### Calculated band gap and density of crystals that contain sulfur

The band gap and density of 18 crystals that contain sulfur were calculated with PBEsol in the unnamed code, and the results are collected in the following table. The mean atomic mass in the table is not a result of the calculations but follows directly from the formula.

| crystal | structure | band gap (eV) | mean atomic mass (u) | density (g/cm³) |
|---|---|---|---|---|
| KBiS2 | P4/mmm | 0.000 | 78.0 | 5.196 |
| NbPS | Immm | 0.000 | 52.0 | 5.465 |
| MoTeS | F-43m | 0.000 | 85.2 | 6.511 |
| Ba2ZnCoS4 | P4/mmm | 0.000 | 65.9 | 4.165 |
| La2SeS | P4/mmm | 0.000 | 97.2 | 6.233 |
| Sn2TeS | Pm | 0.000 | 99.3 | 5.663 |
| Tl4TeC2S | R3m | 0.000 | 125.2 | 8.448 |
| NaAg3Sb4Se7S | R3m | 0.000 | 88.7 | 6.409 |
| AlWSe2S2 | Cmmm | 0.000 | 72.1 | 5.960 |
| VIn2CS | P-6m2 | 0.000 | 64.9 | 5.810 |
| ZnHg2SeS2 | P1 | 0.000 | 101.6 | 6.985 |
| HfTi3S8 | Cm | 0.159 | 48.2 | 3.972 |
| HgPbS2 | P-4m2 | 0.453 | 118.0 | 6.579 |
| ZrS2 | P2_1/c | 0.485 | 51.8 | 4.327 |
| Zr2CdPbS6 | Pmm2 | 0.568 | 69.4 | 4.504 |
| Zr2ZnPbS6 | Pmm2 | 1.286 | 64.7 | 4.107 |
| Li12Au4SO11 | Amm2 | 1.481 | 38.5 | 5.763 |
| Li2SO4 | Fddd | 6.111 | 15.7 | 2.592 |

The density ranges from 2.592 g/cm³ for Li2SO4 up to 8.448 g/cm³ for Tl4TeC2S. Broadly speaking, the crystals with a higher density are also those with a higher mean atomic mass, though the link is a tendency rather than a rule. A case that runs against it is Li12Au4SO11, whose density of 5.763 g/cm³ exceeds the 4.165 g/cm³ of Ba2ZnCoS4, while its mean atomic mass of 38.5 u is lower than the value for Ba2ZnCoS4, 65.9 u. One might expect Ba2ZnCoS4, with its heavier atoms, to be the denser crystal. Its atoms, however, occupy more space, with a volume per atom of 26.3 Å³ compared with 11.1 Å³ for Li12Au4SO11. Density is the mean atomic mass divided by the volume per atom, and here the larger volume wins, so Ba2ZnCoS4 is the less dense. If we split the table, the 3 crystals that contain tellurium come to a mean density of 6.874 g/cm³, and the remaining ones to 5.204 g/cm³. The crystals Sn2TeS and Li12Au4SO11 have nearly the same density, 5.663 g/cm³ and 5.763 g/cm³, yet their mean atomic mass differs clearly: 99.3 u against 38.5 u.